Calculated ionisation energy, surface energy and electron affinity of films that contain zinc

The table lists ionisation energy, surface energy and electron affinity for 6 films that contain zinc. All values were obtained from PBE calculations in Quantum ESPRESSO 7.5.

| crystal | crystal structure | film | ionisation energy (eV) | surface energy (J/m²) | electron affinity (eV) |
|---|---|---|---|---|---|
| ZnSe2(110) | Pa-3 | 9.0 Å | 5.22 | 0.27 | 4.353 |
| Mg3Zn2O5(100) | C2/m | 4.4 Å | 4.35 | 2.27 | 4.044 |
| Mg2Zn2HgTe5(11-20) | R3m | 6.8 Å | 5.34 | 0.24 | 3.761 |
| ZnTe(110) | zinc blende | 10.9 Å | 5.17 | 0.25 | 3.535 |
| Zn5Se4S(11-20) | R3m | 4.0 Å | 5.89 | 0.24 | 3.411 |
| Zn4CdTeS4(11-20) | R3m | 4.0 Å | 5.94 | 0.19 | 3.395 |

The data show a tendency for surface energy to be lower where ionisation energy is higher. This does not hold for ZnSe2(110) and ZnTe(110): ZnSe2(110) has the higher ionisation energy (5.22 eV against 5.17 eV), but its surface energy is higher (0.27 J/m² against 0.25 J/m²). We find the lowest surface energy for Zn4CdTeS4(11-20), 0.19 J/m², and the highest for Mg3Zn2O5(100), 2.27 J/m².